Electron affinity and band gap across sheets that contain sulfur

The table lists electron affinity and band gap for 9 sheets that contain sulfur, all computed with SCAN in GPAW. Geometries come from an earlier relaxation with PBE+D3(BJ).

```
crystal                 form  electron affinity (eV)  band gap (eV)
HfTiS4              2 layers                     5.8           0.58
ZrS2     parallel, S over Zr                     5.5           1.28
SnS2                3 layers                     5.4           1.60
ZrHfS4          single layer                     5.3           1.43
PtS2                3 layers                     4.8           0.78
MoS2            single layer                     4.3           1.86
Cu2WS4              2 layers                     4.2           1.68
WS2             single layer                     4.0           1.97
SiS2            single layer                     3.1           3.68
```

Crystals with a larger electron affinity mostly have a smaller band gap. SnS2 breaks the pattern relative to PtS2, with a larger electron affinity (5.4 eV vs 4.8 eV) but a larger band gap (1.60 eV vs 0.78 eV).